## Band gap and linear thermal expansion coefficient at 300 K of crystals that contain rubidium

The band gap and linear thermal expansion coefficient at 300 K given here for 13 crystals that contain rubidium were obtained by calculation, using PBEsol as implemented in VASP 6.6.1.

```
crystal,band gap (eV),linear thermal expansion at 300 K (×10⁻⁶/K)
Rb2O (antifluorite),1.468,38
CsRbPdC2 (P3m1),1.618,20
Rb6Te2Se (Immm),1.853,28
RbKTe (half-Heusler),2.010,28
RbLiS (P4/nmm),2.863,28
RbK3I4 (Pm-3m),3.814,42
Rb4I3Br (Pm-3m),3.851,44
Rb3KBr4 (Pm-3m),4.219,40
Cs3RbBr4 (Pm-3m),4.227,39
Rb2BrCl (P4/mmm),4.478,40
RbKCl2 (P4/mmm),4.928,38
RbCl (CsCl type),4.934,50
CsRb2Cl3 (P-3m1),4.994,52
```

The linear thermal expansion coefficient at 300 K ranges from 20 ×10⁻⁶/K for CsRbPdC2 to 52 ×10⁻⁶/K for CsRb2Cl3. In most cases, a crystal whose band gap is larger also has a linear thermal expansion coefficient at 300 K that is larger, although there are exceptions.

Not every pair follows the trend. RbKCl2, whose band gap is larger than that of RbK3I4 (4.928 eV versus 3.814 eV), has a linear thermal expansion coefficient at 300 K of 38 ×10⁻⁶/K, which is smaller than the 42 ×10⁻⁶/K found for RbK3I4. Another case is RbKTe, whose band gap of 2.010 eV is larger than the 1.468 eV of Rb2O, while its linear thermal expansion coefficient at 300 K, 28 ×10⁻⁶/K, is smaller than the 38 ×10⁻⁶/K of Rb2O.